### Computed band gaps of crystals of space group P-3m1 that contain sulfur

The values of band gaps in the table come from HSE06@PBE calculations in GPAW 26.7.0 on 9 crystals of space group P-3m1 that contain sulfur. Before these calculations, we relax the crystal structures with r2SCAN. We derive the mean atomic mass from the formula, not from the calculations.

```
crystal   mean atomic mass (u)  band gap (eV)
Pb3Se2S                    135            0.7
Mg2SnS3                     44            1.6
La2Te2S                    113            1.9
CsAu3S2                    131            2.7
La2Se2S                     94            2.8
Mg3Se2S                     44            2.8
CsLi3S2                     36            3.6
BaNa2S2                     49            3.9
K3NaS2O8                    24            7.5
```

Crystals with a larger band gap mostly have a lower mean atomic mass. An exception is La2Se2S, whose band gap of 2.8 eV is larger than that of Mg2SnS3 (1.6 eV), while its mean atomic mass, 94 u, is higher than that of Mg2SnS3, 44 u. The band gap ranges from 0.7 eV for Pb3Se2S to 7.5 eV for K3NaS2O8.